Results for films that contain indium: band gap, electron affinity and ionisation energy

We consider 9 films that contain indium. Their band gap, electron affinity and ionisation energy were computed in CP2K 2026.2 at the rev-vdW-DF2 level and are listed below. The geometries were not relaxed with the same method. They had been relaxed with PBEsol in advance.

| crystal | crystal structure | film | band gap (eV) | electron affinity (eV) | ionisation energy (eV) |
|---|---|---|---|---|---|
| Ba3In2O6(101) | I4/mmm | 4.1 Å | 1.2 | 3.432 | 4.625 |
| Al3InSb3As(11-20) | R3m | 8.7 Å | 0.5 | 4.243 | 4.749 |
| InAlN2(110) | I-42d | 6.6 Å | 1.0 | 4.468 | 5.440 |
| AlGaIn3P5(010) | Imm2 | 4.0 Å | 1.6 | 4.008 | 5.614 |
| In2O3(110) | C2/m | 6.4 Å | 1.3 | 5.795 | 7.055 |
| GaInO3(001) | C2/m | 17.7 Å | 0.6 | 6.181 | 6.751 |
| Sc2InN3(10-10) | P-3m1 | 5.6 Å | 0.4 | 3.782 | 4.145 |
| Sc3In2N5(100) | C2/m | 14.0 Å | 0.2 | 3.921 | 4.086 |
| GaInS2(100) | Pmn2_1 | 3.8 Å | 1.2 | 4.442 | 5.627 |

The ionisation energy spans a range from 4.086 eV for Sc3In2N5(100) to 7.055 eV for In2O3(110). The ionisation energy and the electron affinity tend to rise together. Where the ionisation energy is higher, the electron affinity is mostly larger too. Ba3In2O6(101) is an exception. Its ionisation energy is higher than that of Sc3In2N5(100) (4.625 eV against 4.086 eV). Yet its electron affinity, 3.432 eV, is smaller than that of Sc3In2N5(100), 3.921 eV. Consider the 3 crystals that contain oxygen. Their mean ionisation energy is 6.144 eV. The remaining crystals average 4.944 eV.